## Calculated lattice parameter a and elastic constant C13 of crystals of space group P31m

Calculations with MACE-MPA-0, run in MACE 0.3.16, provide the lattice parameter a and elastic constant C13 of the 14 crystals of space group P31m below.

| crystal | a (Å) | C13 (GPa) |
|---|---|---|
| TaNbN | 5.3543 | 217.05 |
| Zr2HfSi3C6 | 5.9926 | 122.32 |
| ZrAlN | 5.3575 | 109.18 |
| MgZn5O6 | 5.6837 | 92.89 |
| Ti5SiC6 | 6.0980 | 83.26 |
| Mg3Si2GeN6 | 5.4869 | 71.21 |
| Zr5Mn5Si6 | 7.4164 | 70.57 |
| Ga3B2SbAs3N3 | 6.0380 | 42.23 |
| In6As3P2N | 7.2324 | 37.10 |
| Mg3Si2GeP6 | 6.7940 | 36.18 |
| Mg3Si2GeSb6 | 7.8441 | 30.26 |
| Mg3Si2GeAs6 | 7.2210 | 29.32 |
| Na2SO | 7.1129 | 25.80 |
| Cd2BiAsTe6 | 7.2475 | 19.07 |

The table shows a tendency for the lattice parameter a to be smaller when the elastic constant C13 is higher. Compared with Na2SO, Zr5Mn5Si6 has a higher elastic constant C13 (70.57 GPa against 25.80 GPa) and still a lattice parameter a that is larger (7.4164 Å against 7.1129 Å).